# Results for crystals that contain cadmium: formation energy, density, volume per atom and band gap

For 13 crystals that contain cadmium, the formation energy, density, volume per atom and band gap were calculated with PBE+D4 in CP2K. The results are given below.

| crystal | structure | formation energy (eV/atom) | density (g/cm³) | volume per atom (Å³) | band gap (eV) |
|---|---|---|---|---|---|
| CdAg2 | P6_3/mmc | 0.064 | 9.375 | 19.37 | 0.00 |
| CdCu2 | P6_3/mmc | 0.024 | 9.145 | 14.50 | 0.00 |
| Cd3HgTe4 | Pm | -0.286 | 6.163 | 35.31 | 0.35 |
| Cd5HgTe4Se2 | P3m1 | -0.351 | 6.018 | 32.90 | 0.00 |
| CdTe | P6_3/mmc | -0.228 | 5.876 | 33.91 | 0.00 |
| Cd2HgSeS2 | P3m1 | -0.493 | 5.852 | 26.89 | 0.18 |
| ZnCdTe2 | P3m1 | -0.375 | 5.656 | 31.78 | 0.75 |
| Cd3HgS4 | Pm | -0.590 | 5.367 | 25.76 | 0.65 |
| CdF2 | rutile | -2.188 | 5.249 | 15.86 | 2.87 |
| Zn3CdSe4 | Amm2 | -0.588 | 5.051 | 25.66 | 1.02 |
| MgZn3CdS5 | R3m | -0.973 | 3.874 | 21.14 | 1.65 |
| Mg3CdSe2S2 | Cm | -1.189 | 3.401 | 24.86 | 2.23 |
| CdS5 | Pmn2_1 | -0.095 | 2.739 | 27.56 | 0.84 |

Ranked by band gap, the crystals largely fall in the reverse order in density, but the match is not exact. The tendency does not hold for CdF2 and CdS5. Although CdF2 has a larger band gap (2.87 eV against 0.84 eV), its density is higher (5.249 g/cm³ against 2.739 g/cm³).